Calculation setup: r2SCAN, code unnamed. The table gives formation energy and mean nearest-neighbour distance for 10 crystals of space group Pmmm that contain nitrogen. The average atomic mass column is taken from the chemical formula, not computed.

```
crystal     formation energy (eV/atom)  mean nearest-neighbour distance (Å)  mean atomic mass (u)
Zr2Pb2N3F3                       -1.71                               2.2668                    70
ZrHf3N4                          -1.90                               2.2541                    85
Hf2Pb2N3F3                       -1.74                               2.2518                    87
Sc3InN4                          -1.60                               2.2500                    38
Sn2Pb2N3F3                       -0.69                               2.2460                    75
Hf3NbN4                          -1.71                               2.2239                    86
Li5MoAsPN                        -0.53                               2.1831                    28
Ti4CN3                           -1.75                               2.1165                    31
Ti3NbN4                          -1.74                               2.1162                    37
Al3InN4                          -0.89                               2.0483                    31
```

As a rule, mean atomic mass and mean nearest-neighbour distance go up together here: a higher mean atomic mass mostly comes with a larger mean nearest-neighbour distance. The tendency breaks for Hf3NbN4 and Zr2Pb2N3F3. Although the mean atomic mass of Hf3NbN4 (86 u) is higher than that of Zr2Pb2N3F3 (70 u), the mean nearest-neighbour distance of Hf3NbN4 (2.2239 Å) is smaller than that of Zr2Pb2N3F3 (2.2668 Å). The largest mean nearest-neighbour distance in the table belongs to Zr2Pb2N3F3 (2.2668 Å), the smallest to Al3InN4 (2.0483 Å).